### On the distance to the site's neighbours, change in volume per atom and substitution energy of iron-doped crystals

The following table gives the calculated distance to the site's neighbours, change in volume per atom and substitution energy of 11 iron-doped crystals. The calculations were carried out with PET-OMat-S+D3(BJ) in UPET 0.3.1.

\begin{tabular}{lrrrrr}
\hline
crystal & crystal structure & defect & mean distance to neighbours (Å) & change in volume (\%) & substitution energy (eV) \\
\hline
Mn4Al11 & P-1 & Fe-doped, cell of 30 atoms & 2.6467 & -0.43 & 0.650 \\
GaInSe2 & P3m1 & Fe-doped, cell of 32 atoms & 2.4617 & -0.47 & 1.648 \\
WMoSe4 & P-6m2 & Fe-doped, cell of 24 atoms & 2.4465 & -0.96 & 1.950 \\
Mo2Se3S & P3m1 & Fe-doped, cell of 24 atoms & 2.4415 & -1.18 & 1.885 \\
AlGaIn2SbAs3 & Pm & Fe-doped, cell of 32 atoms & 2.4281 & -0.85 & 1.750 \\
GaSe & P6\_3/mmc & Fe-doped, cell of 32 atoms & 2.4085 & -0.56 & 1.774 \\
Ga8Se5S3 & P3m1 & Fe-doped, cell of 48 atoms & 2.4047 & -0.36 & 1.823 \\
WMoSe2S2 & P3m1 & Fe-doped, cell of 24 atoms & 2.3951 & -1.38 & 1.899 \\
W4SeS7 & P3m1 & Fe-doped, cell of 48 atoms & 2.3225 & -0.70 & 2.324 \\
WMoSeS3 & P3m1 & Fe-doped, cell of 24 atoms & 2.3121 & -1.19 & 2.462 \\
BP & wurtzite & Fe-doped, cell of 36 atoms & 2.0999 & 1.81 & 2.372 \\
\hline
\end{tabular}

- As a rule, though not without exceptions, the crystals with the larger distances to the site's neighbours are those with the lower substitution energies.
- Comparison of Fe-doped WMoSe4 with Fe-doped GaSe shows a departure from this pattern. The distance to the site's neighbours of Fe-doped WMoSe4 is larger (2.4465 Å compared with 2.4085 Å), whereas its substitution energy is higher (1.950 eV compared with 1.774 eV).
- The highest substitution energy in the table is found for Fe-doped WMoSeS3 (2.462 eV), and the lowest substitution energy for Fe-doped Mn4Al11 (0.650 eV).

All defects are taken to be neutral. Their energies are given for atoms exchanged with the pure elements.